**Calculated Fermi velocity and degree of spin polarisation near the Fermi level for crystals that contain iron**

We calculated the Fermi velocity and degree of spin polarisation near the Fermi level of 7 crystals that contain iron with LDA in SIESTA 5.4.2, and the table collects the results. A relaxation with PBEsol preceded these calculations and fixed the structures. The mean atomic mass is not a result of the calculations. It follows from the formula.

```
crystal   structure  mean Fermi velocity (×10⁵ m/s)  mean atomic mass (u)  degree of spin polarisation (%)
FeMo           Cmme                           4.355                  75.9                                0
Fe3Sn         Fm-3m                           3.252                  71.6                               33
Fe2Co          Fmmm                           3.192                  56.9                               29
FeAs      NiAs type                           3.134                  65.4                               35
NbFeCoSi      F-43m                           2.407                  58.9                               64
Fe3Ni         Fm-3m                           1.970                  56.6                               60
MnFe2Si     Heusler                           1.326                  48.7                               95
```

Crystals with a higher Fermi velocity mostly have a lower degree of spin polarisation near the Fermi level. Fe3Sn and Fe2Co go against this tendency: Fe3Sn has the higher Fermi velocity (3.252 ×10⁵ m/s against 3.192 ×10⁵ m/s), yet its degree of spin polarisation near the Fermi level, 33 %, is higher than that of Fe2Co, 29 %. The highest degree of spin polarisation near the Fermi level belongs to MnFe2Si, at 95 %. The lowest belongs to FeMo, at 0 %.